## The change in volume per atom and distance to the site's neighbours of phosphorus-doped crystals that contain germanium

For 9 phosphorus-doped crystals that contain germanium, the change in volume per atom and distance to the site's neighbours come from calculations with MACE-MPA-0+D3(BJ) in MACE. The table collects them.

```json
[
  {"crystal": "CdCu2GeSe4", "crystal structure": "I-42m", "defect": "P-doped, cell of 32 atoms", "change in volume (%)": -1.24, "mean distance to neighbours (Å)": 2.293},
  {"crystal": "Si6GeC5", "crystal structure": "R3", "defect": "P-doped, cell of 48 atoms", "change in volume (%)": -1.23, "mean distance to neighbours (Å)": 2.188},
  {"crystal": "RuGe", "crystal structure": "P2_13", "defect": "P-doped, cell of 32 atoms", "change in volume (%)": -0.81, "mean distance to neighbours (Å)": 2.763},
  {"crystal": "SiGe5", "crystal structure": "P3m1", "defect": "P-doped, cell of 24 atoms", "change in volume (%)": -0.75, "mean distance to neighbours (Å)": 2.407},
  {"crystal": "Si2GeC", "crystal structure": "I-42d", "defect": "P-doped, cell of 32 atoms", "change in volume (%)": -0.65, "mean distance to neighbours (Å)": 2.317},
  {"crystal": "GeTe2O6", "crystal structure": "P2_1/c", "defect": "P-doped, cell of 36 atoms", "change in volume (%)": 1.91, "mean distance to neighbours (Å)": 2.387},
  {"crystal": "GeC", "crystal structure": "P3m1", "defect": "P-doped, cell of 30 atoms", "change in volume (%)": 3.50, "mean distance to neighbours (Å)": 2.250},
  {"crystal": "GeO2", "crystal structure": "I4_1/amd", "defect": "P-doped, cell of 30 atoms", "change in volume (%)": 6.15, "mean distance to neighbours (Å)": 2.220},
  {"crystal": "Zr3GeO8", "crystal structure": "I-42m", "defect": "P-doped, cell of 24 atoms", "change in volume (%)": 6.73, "mean distance to neighbours (Å)": 2.515}
]
```

The change in volume per atom is largest for P-doped Zr3GeO8 (6.73 %) and smallest for P-doped CdCu2GeSe4 (-1.24 %). Across these crystals, the distance to the site's neighbours says little about the change in volume per atom. Of the crystals in the table, 3 contain oxygen. They average 4.93 % in change in volume per atom. The remaining crystals average -0.20 %.